The following data cover 20 crystals of space group P-43m. Their band gaps were calculated with HSE06, using VASP 6.6.1. All crystal structures were relaxed beforehand with PBEsol. The column of mean atomic mass follows directly from each formula rather than from the calculations.

| crystal | band gap (eV) | mean atomic mass (u) |
|---|---|---|
| CdHg3Te4 | 0.320 | 153 |
| ZnHg3Se4 | 0.480 | 123 |
| ZnCd3Te4 | 1.743 | 114 |
| LiAg3I4 | 3.076 | 105 |
| Cu3AgI4 | 2.580 | 101 |
| In4SbAs3 | 0.271 | 101 |
| Sc4Pd3PtSb4 | 0.387 | 98 |
| Zn3HgSe4 | 1.724 | 89 |
| BaLi3GaTe4 | 2.139 | 82 |
| Cd4SeS3 | 1.988 | 78 |
| Cu4IBr3 | 2.273 | 78 |
| GeSn4C3 | 0.000 | 73 |
| Si3Ge4Sn | 0.816 | 62 |
| Cu3SbS4 | 0.000 | 55 |
| Al4SbP3 | 1.203 | 40 |
| Ge3C5 | 2.056 | 35 |
| Al3GaP4 | 2.313 | 34 |
| Si7Ge | 0.970 | 34 |
| GaB3P4 | 1.104 | 28 |
| Al4PN3 | 0.530 | 23 |

The mean band gap is 2.643 eV for the 3 crystals that contain iodine and 1.061 eV for the remainder. In this table the mean atomic mass and the band gap show no clear relation.